Calculated lattice parameter b and lattice parameter a of crystals of space group Immm that contain carbon

The table lists the lattice parameter b and lattice parameter a of 9 crystals of space group Immm that contain carbon, calculated with PBEsol in SIESTA 5.4.2. The formula alone determines the mean atomic mass given in the table.

```
crystal,mean atomic mass (u),b (Å),a (Å)
Cr3CN2,32.7,4.03,2.8836
Ti3CN2,30.6,4.24,2.9999
Ti2VC3,30.5,4.24,2.9974
Zr2VCN2,45.6,4.42,3.1834
HfTi2C3,51.7,4.43,3.1238
TaNb2C3,67.1,4.46,3.1520
Zr2NbCN2,52.6,4.50,3.2202
Hf3CN2,95.9,4.53,3.2160
Zr2HfCN2,66.8,4.58,3.2397
```

The largest lattice parameter a in the table belongs to Zr2HfCN2 (3.2397 Å), the smallest to Cr3CN2 (2.8836 Å). On the whole, sorting by lattice parameter a also sorts by lattice parameter b, with some departures.

Compare Zr2VCN2 with HfTi2C3: lattice parameter a 3.1834 Å against 3.1238 Å, lattice parameter b 4.42 Å against 4.43 Å. The lattice parameter a of Zr2VCN2 is larger, yet its lattice parameter b is smaller. For the 3 crystals that contain zirconium, the mean lattice parameter a is 3.2144 Å, against 3.0621 Å for the others. Whether each of these crystals can be made is not shown by such calculations. Some of them exist only on paper.